Ionisation energy, band gap and electron affinity of films with (11-20) faces

For 8 films with (11-20) faces, the ionisation energy, band gap and electron affinity below were calculated with LDA in VASP. Structure relaxation was done separately, with r2SCAN.

| crystal | crystal structure | film | ionisation energy (eV) | band gap (eV) | electron affinity (eV) |
|---|---|---|---|---|---|
| ZnHgSe2(11-20) | P3m1 | 6.2 Å | 5.9 | 1.401 | 4.5 |
| Al2GaIn2P5(11-20) | R3m | 8.0 Å | 5.7 | 1.335 | 4.3 |
| CdHgTeSe(11-20) | P3m1 | 6.8 Å | 5.7 | 1.189 | 4.5 |
| MgCdSe2(11-20) | R-3m | 3.9 Å | 5.6 | 1.183 | 4.4 |
| Pb2TeS(11-20) | R-3m | 8.7 Å | 4.9 | 1.056 | 3.8 |
| SrBi2O6(11-20) | P-31m | 11.2 Å | 7.2 | 0.769 | 6.4 |
| SrGaSiH(11-20) | P3m1 | 4.2 Å | 4.0 | 0.629 | 3.4 |
| SrZn2N2(11-20) | P-3m1 | 3.6 Å | 3.5 | 0.455 | 3.0 |

- SrBi2O6(11-20) has the largest electron affinity in the table (6.4 eV), and SrZn2N2(11-20) has the smallest (3.0 eV).
- Crystals with a higher ionisation energy mostly have a larger electron affinity.
- Compare Al2GaIn2P5(11-20) and MgCdSe2(11-20): the ionisation energy is 5.7 eV against 5.6 eV, the electron affinity 4.3 eV against 4.4 eV, so Al2GaIn2P5(11-20) combines a higher ionisation energy with an electron affinity that is smaller.